## Results for crystals of space group R3 that contain oxygen: formation energy, elastic constant C11 and bulk modulus

The table lists the formation energy, elastic constant C11 and bulk modulus of 15 crystals of space group R3 that contain oxygen, calculated with SevenNet-0 in SevenNet.

| crystal | formation energy (eV/atom) | C11 (GPa) | bulk modulus (GPa) |
|---|---|---|---|
| Sc2AlRuO6 | −2.6783 | 280.5 | 187.31 |
| MgZnGe2O6 | −1.8800 | 316.7 | 163.95 |
| Ti2GaCuO6 | −2.2871 | 290.2 | 163.29 |
| Mg2SiSnO6 | −2.3828 | 319.6 | 158.01 |
| Mg2HfSiO6 | −2.9215 | 323.0 | 154.90 |
| Y3AlO6 | −3.3486 | 268.8 | 140.80 |
| GaInSn2O6 | −1.4866 | 219.1 | 139.72 |
| GaAgSn2O6 | −1.3712 | 249.2 | 138.76 |
| ScTiAlBiO6 | −2.5876 | 218.8 | 135.87 |
| Li2IrReO6 | −1.5143 | 207.8 | 131.11 |
| AlInGeSnO6 | −1.7802 | 230.8 | 126.58 |
| Ba3CaMg2B3O9F3 | −3.0107 | 104.4 | 73.57 |
| Ba3Mg2HgB3O9F3 | −2.7294 | 100.6 | 70.26 |
| La2TiBiO6 | −2.7822 | 150.5 | 64.89 |
| CsKGeH6O6 | −1.3629 | 34.9 | 24.18 |

The elastic constant C11 was highest for Mg2HfSiO6 (323.0 GPa) and lowest for CsKGeH6O6 (34.9 GPa). A tendency was seen for the bulk modulus to be higher in crystals with a higher elastic constant C11. An exception was Mg2HfSiO6, whose elastic constant C11 of 323.0 GPa exceeded the 280.5 GPa of Sc2AlRuO6, while its bulk modulus of 154.90 GPa was lower than the 187.31 GPa of Sc2AlRuO6.